# Gap between filled and empty levels and maximum atomic spin moment across point defects in crystals that contain oxygen

This page collects 11 point defects in crystals that contain oxygen together with their gap between filled and empty levels and maximum atomic spin moment, which we calculated with WC using GPAW. The geometries were taken from an earlier relaxation with PBE.

```
crystal     crystal structure                                                                                 defect  gap between filled and empty levels (eV)  max. spin moment of an atom (μB)
YTaO4                    C2/m                                                                                 25% Hf                                      0.16                             0.256
Y2O3                     R-3c                                                       H interstitial, cell of 31 atoms                                      1.21                             0.166
ZrHf2MoO8                Amm2                                              O vacancy (site 4 of 6), cell of 23 atoms                                      0.05                             2.388
LiCoO2                   R-3m                                                             Cl-doped, cell of 28 atoms                                      0.00                             0.291
MgZn2O3                  P3m1  Zn vacancy (site 2 of 2), +0.75% biaxial strain in the (0001) plane, cell of 23 atoms                                      0.00                             0.268
LiO                  P6_3/mmc                                                              P-doped, cell of 32 atoms                                      0.00                             0.244
TiO2                     Pnma                                                              V-doped, cell of 24 atoms                                      0.49                             0.830
LaYTa2O8                   P2                                                                               12.5% Cl                                      0.05                             0.577
Mg3Zn2CdO6                 Pm                                             Zn vacancy (site 2 of 2), cell of 23 atoms                                      0.00                             0.280
HfSnPb2O6                Amm2                                                                                16.7% N                                      0.00                             0.265
ScAlO3                    R32                                                                                16.7% F                                      0.11                             0.335
```

The gap between filled and empty levels does not follow the maximum atomic spin moment in any recognisable pattern across this set. Of all the crystals in the table, the O vacancy in ZrHf2MoO8 has the largest maximum atomic spin moment at 2.388 μB, while the H interstitial in Y2O3 has the smallest at 0.166 μB.